### Point defects in crystals that contain selenium: distance to the site's neighbours and change in volume per atom

The data cover 19 point defects in crystals that contain selenium. Their distance to the site's neighbours and change in volume per atom were computed in VASP at the PBE+D3(BJ) level.

| crystal | crystal structure | defect | mean distance to neighbours (Å) | change in volume (%) |
|---|---|---|---|---|
| Sn2SeS3 | Cm | Nb-doped, cell of 24 atoms | 2.503 | -0.9 |
| TiSn2SeS5 | P3m1 | Cl-doped, cell of 36 atoms | 2.730 | 0.6 |
| Bi4Se3 | R-3m | Te-doped, +0.8% biaxial strain in the (0001) plane, cell of 28 atoms | 3.171 | 0.8 |
| W2SeS3 | Pmm2 | 12.5% Sb | 2.546 | 4.1 |
| ZrHfSeS3 | P3m1 | Cl-doped, cell of 24 atoms | 2.659 | -1.0 |
| HfPtSnSe6 | P3m1 | Bi-doped, cell of 36 atoms | 2.837 | 0.6 |
| Bi3Se4 | R-3m | 25% S | 2.965 | -2.9 |
| Pt2Se3S | Pm | 25% In | 2.683 | 5.0 |
| WSe2 | P6_3/mmc | Te-doped, cell of 24 atoms | 2.706 | 1.6 |
| HfSnSe3S | P3m1 | Cl-doped, cell of 24 atoms | 2.783 | 1.5 |
| ZrHf3Se8 | P-3m1 | 4.17% I | 2.976 | 1.0 |
| TiMoSe4 | P-6m2 | 25% As | 2.530 | -1.4 |
| VSeS | P6_3mc | Cl-doped, cell of 24 atoms | 2.456 | 1.8 |
| W2TeSe3 | P3m1 | 16.7% Sb | 2.848 | 1.3 |
| TaWSe2S2 | P3m1 | 25% As, −2.4% biaxial strain in the (0001) plane | 2.609 | 0.4 |
| Al4Se3S | P3m1 | Fe-doped, cell of 32 atoms | 2.383 | -1.2 |
| PtSeS | C2/m | 25% Sb | 2.657 | 7.7 |
| Sb2Te2Se | R-3m | As-doped, cell of 35 atoms | 2.750 | -1.3 |
| Ga3InSe2S2 | P3m1 | 25% Sb | 2.752 | 2.8 |

- Among these crystals, the distance to the site's neighbours is largest for Te-doped Bi4Se3 (3.171 Å). It is smallest for Fe-doped Al4Se3S (2.383 Å).
- The change in volume per atom and the distance to the site's neighbours show no clear relation in this table.
- Among the crystals, 11 contain sulfur. Their mean distance to the site's neighbours is 2.615 Å, against 2.848 Å for the rest.